The table below lists the Fermi velocity and density of states near the Fermi level of 14 crystals that contain niobium, calculated with LDA in Elk 10.4.9. Prior to these calculations, all structures had been relaxed using PBE. The mean atomic mass listed in the table is not a calculated result. It follows directly from the chemical formula.

\begin{tabular}{lrrrr}
\hline
crystal & structure & mean Fermi velocity (×10⁵ m/s) & mean atomic mass (u) & DOS within 0.2 eV of the Fermi level (states/eV per atom) \\
\hline
NbV & Cmmm & 4.024 & 72 & 1.6 \\
NbRu & P4/mmm & 4.548 & 97 & 1.2 \\
NbVSiC & R3m & 3.447 & 46 & 0.9 \\
NbIr & P4/mmm & 6.121 & 143 & 0.8 \\
NbW & Cmmm & 7.371 & 138 & 0.6 \\
NbMo & Cmmm & 7.605 & 94 & 0.6 \\
NbMo & Imma & 6.786 & 94 & 0.6 \\
NbRe & Cmmm & 6.918 & 140 & 0.6 \\
NbC & P6\_3/mmc & 5.671 & 52 & 0.5 \\
TaNbC2 & P-3m1 & 4.148 & 74 & 0.5 \\
NbW2Mo & Imm2 & 7.519 & 139 & 0.4 \\
ZrNbN2 & P-6m2 & 4.224 & 53 & 0.4 \\
HfNbN2 & P-6m2 & 4.586 & 75 & 0.3 \\
NbGa3 & I4/mmm & 3.308 & 76 & 0.2 \\
\hline
\end{tabular}

The density of states near the Fermi level and the mean atomic mass do not appear to be related in any clear way here. The density of states near the Fermi level ranges from 0.2 states/eV per atom for NbGa3 to 1.6 states/eV per atom for NbV.